# Crystals that contain oxygen: calculated density and volume per atom

For 15 crystals that contain oxygen, the density and volume per atom were calculated with MACE-MPA-0 in MACE 0.3.16. The values are collected in the following table.

```
crystal    structure  density (g/cm³)  volume per atom (Å³)
Li4ZrHfO6         C2             5.28                  10.3
ZrSi2SnO8       Pmmm             5.13                  10.6
Mg4GeSnO8       P3m1             4.12                  12.0
FeSbO4         I-4m2             5.16                  13.0
La2YAlO6        C2/m             6.13                  13.3
K2TaNbO6          Cm             5.55                  13.4
ThZrTiO6          Cm             6.04                  14.3
PbSbAsO6       P-31c             6.45                  14.3
La3ReO8         Cmcm             7.03                  14.4
Na2NbAgO4      P-6m2             4.44                  14.5
Fe2O3         I4/mmm             3.51                  15.1
PbTiO3          I4/m             6.53                  15.4
GdZnPO          R-3m             6.54                  17.1
RbKBrNO8       I-4m2             2.65                  18.1
NaLaSeO          R3m             4.82                  22.1
```

With 7.03 g/cm³, the density of La3ReO8 is the highest in the table. That of RbKBrNO8, 2.65 g/cm³, is the lowest. Within this set, the density does not follow the volume per atom in any clear way.

A crystal's density follows from two quantities: the mean atomic mass and the volume per atom. Dividing the first, in u, by the second, in Å³, and multiplying by 1.6605 yields g/cm³. With a volume per atom of 14.3 Å³ for PbSbAsO6 and 14.5 Å³ for Na2NbAgO4, the two crystals are almost equal in this respect. Their density, however, is 6.45 g/cm³ and 4.44 g/cm³.